Maximum zone-centre phonon frequency without LO shift and volume per atom of crystals that contain zirconium

This entry collects calculated values of the maximum zone-centre phonon frequency without LO shift and volume per atom for 9 crystals that contain zirconium. All calculations were carried out in SevenNet at the SevenNet-0+D3(BJ) level.

```
crystal,structure,"max. phonon at Γ, no LO shift (cm⁻¹)",volume per atom (Å³)
ZrPbI2O2,P4mm,432.6,22.9
ZrPtSe4,P2/m,205.8,22.0
ZrHfSn2S8,Pm,323.1,21.8
SrLa2ZrO6,P2_1/c,641.0,15.7
ZrSnPb2O6,Cm,758.1,14.4
SrMgZrHfO6,Pmm2,808.8,14.4
KLaZr2O6,P4/mmm,759.8,14.4
SrCa2Zr2Nb2O12,R-3m,901.5,14.2
Sc2ZrSiO7,Cmc2_1,964.3,11.2
```

At the upper end of the volume per atom values stands ZrPbI2O2, with 22.9 Å³. At the lower end stands Sc2ZrSiO7, with 11.2 Å³. A tendency can be seen for the volume per atom to be smaller in those crystals whose maximum zone-centre phonon frequency without LO shift is higher. The tendency does not hold for ZrPbI2O2 and ZrPtSe4. With a maximum zone-centre phonon frequency without LO shift of 432.6 cm⁻¹, ZrPbI2O2 exceeds ZrPtSe4 (205.8 cm⁻¹) in this respect, but its volume per atom of 22.9 Å³ is larger than that of ZrPtSe4, which is 22.0 Å³.